This table contains elastic constant C44 and electronic permittivity of 19 crystals that contain caesium. The values come from PBEsol calculations run in Quantum ESPRESSO 7.5.

| crystal | C44 (GPa) | electronic relative permittivity |
|---|---|---|
| CsCaF3 (cubic perovskite) | 23 | 2.40 |
| CsLiTe (P4/nmm) | 7 | 4.86 |
| CsSrH3 (cubic perovskite) | 13 | 3.44 |
| Cs2SnBr4Cl2 (I4/mmm) | 7 | 3.41 |
| Cs2NaYCl6 (Fm-3m) | 9 | 2.85 |
| CsZnF3 (cubic perovskite) | 43 | 2.83 |
| Cs3BrCl2 (P-6m2) | 8 | 2.59 |
| CsCl (rock salt) | 4 | 2.50 |
| CsAu (CsCl type) | 11 | 6.23 |
| Cs2SiF6 (Fm-3m) | 7 | 2.05 |
| Cs3RbI4 (Im-3m) | 7 | 3.47 |
| CsKTe (half-Heusler) | 4 | 3.62 |
| Cs2SnF6 (Fm-3m) | 6 | 2.13 |
| Cs2RbInF6 (Fm-3m) | 5 | 2.29 |
| CsN3 (P4/mmm) | 2 | 2.71 |
| Cs2GeF6 (Fm-3m) | 7 | 2.11 |
| CsNbO3 (P4mm) | 27 | 4.31 |
| CsCdF3 (cubic perovskite) | 21 | 2.71 |
| CsF (CsCl type) | 3 | 2.75 |

The highest elastic constant C44 in the table belongs to CsZnF3 (43 GPa), the lowest to CsN3 (2 GPa). Elastic constant C44 and electronic permittivity show no consistent connection in these data.